This brief collects calculated values of elastic constant C13, mean nearest-neighbour distance, elastic constant C44 and longitudinal speed of sound for 16 crystals that contain strontium. All calculations were done with SevenNet-0 in SevenNet 0.13.0.

| crystal | C13 (GPa) | mean nearest-neighbour distance (Å) | C44 (GPa) | longitudinal speed of sound (km/s) |
|---|---|---|---|---|
| Sr2CuTeO6 (I4/m) | 84 | 2.1008 | 16.1 | 4.98 |
| Sr2NbAlO6 (P4/mmm) | 100 | 2.1048 | 95.7 | 7.53 |
| Sr2Pt3O8 (R-3m) | 88 | 2.1139 | 34.4 | 4.73 |
| Sr2ZrRuO6 (P4/mmm) | 91 | 2.1846 | 54.5 | 6.59 |
| SrCaNb2O6 (P4/mmm) | 101 | 2.1941 | 38.8 | 7.20 |
| Sr3Hf2NbO9 (P-3m1) | 119 | 2.2274 | 88.5 | 6.13 |
| BaSrNb2O6 (P4/mmm) | 102 | 2.2291 | 52.9 | 6.60 |
| Sr2TiN2F2 (I4/mmm) | 48 | 2.2524 | 22.7 | 5.57 |
| Sr2TiN2Cl2 (I4/mmm) | 22 | 2.4187 | 21.7 | 4.82 |
| SrS2 (I4/mcm) | 25 | 2.4509 | 14.6 | 4.22 |
| SrCaNF (R3m) | 31 | 2.5280 | 19.0 | 4.98 |
| SrPbF4 (R-3m) | 45 | 2.5431 | 29.5 | 4.08 |
| SrCaPd8Sn4 (I422) | 95 | 2.7945 | 22.1 | 3.92 |
| SrAgSCl (P4/nmm) | 33 | 2.8102 | 4.0 | 3.26 |
| SrEuSe2 (P4/mmm) | 18 | 3.1197 | 17.4 | 3.69 |
| SrCaBi (I4/mmm) | 17 | 3.2789 | 7.4 | 2.70 |

Among these crystals, Sr2NbAlO6 has the highest longitudinal speed of sound (7.53 km/s) and SrCaBi the lowest (2.70 km/s). As a rule, the longitudinal speed of sound is lower where the mean nearest-neighbour distance is larger, though the trend is not strict. Compare BaSrNb2O6 with Sr2CuTeO6: the mean nearest-neighbour distance is 2.2291 Å for BaSrNb2O6 and 2.1008 Å for Sr2CuTeO6, so BaSrNb2O6 has the larger mean nearest-neighbour distance. Its longitudinal speed of sound, however, is higher, 6.60 km/s against 4.98 km/s. The same kind of exception appears for Sr2TiN2F2 and Sr2Pt3O8. Of the two, Sr2TiN2F2 has the larger mean nearest-neighbour distance, 2.2524 Å against 2.1139 Å, but its longitudinal speed of sound is higher: 5.57 km/s against 4.73 km/s for Sr2Pt3O8.